### Band gap, effective electron mass and density, crystals of space group Cm that contain sulfur

Listed here are 8 crystals of space group Cm that contain sulfur and their band gap, effective electron mass and density, each value calculated by VASP 6.6.1 with PBE.

```
crystal,band gap (eV),electron mass (mₑ),density (g/cm³)
TaNbS5,0.60,0.6,3.6
Ge6Sn3Te3Se2S4,0.38,0.2,5.2
Ag10P2S8I3Cl,1.21,0.2,5.2
Zn6TeS5,0.75,0.1,4.4
Mg3Cd3Se4S2,1.49,0.1,4.0
Zn4SeS3,1.65,0.1,4.3
ZnCd5S6,1.12,0.1,4.5
MnZnCd2S4,0.76,0.1,4.2
```

Here band gap says little about density.